# Electron affinity and minimum direct gap for a set of sheets that contain tin

The following 15 sheets that contain tin were calculated with HSE06 in VASP, and the table gives their electron affinity and minimum direct gap. The input structures were relaxed with PBE prior to this work.

| crystal | electron affinity (eV) | minimum direct gap (eV) |
|---|---|---|
| ZrSnSe4 | 6.244 | 0.8 |
| Zr3SnS8 | 6.299 | 0.9 |
| PtSnTe4 | 4.840 | 0.9 |
| ZrHfSnSe6 | 5.613 | 1.3 |
| GeSn2Se6 | 5.306 | 1.5 |
| Mg2SnTeSe6 | 4.407 | 1.6 |
| Sn2SeS | 3.113 | 1.7 |
| ZrTiSnS6 | 5.727 | 1.8 |
| PtSnSe4 | 4.542 | 1.9 |
| GeSnS4 | 5.367 | 2.0 |
| SnBrN | 4.775 | 2.4 |
| PtSnS4 | 4.635 | 2.6 |
| SnI2 | 3.785 | 3.1 |
| SnPbI4 | 3.793 | 3.2 |
| BaSn2PbF8 | 1.375 | 5.5 |

A larger minimum direct gap mostly goes with a smaller electron affinity in this set. The tendency does not hold for PtSnS4 compared with Sn2SeS. With a larger minimum direct gap (2.6 eV, against 1.7 eV for Sn2SeS), PtSnS4 has a larger electron affinity, 4.635 eV against 3.113 eV. Splitting the table by whether the crystals contain zirconium gives mean minimum direct gaps of 1.2 eV for those 4 crystals and 2.4 eV for the others.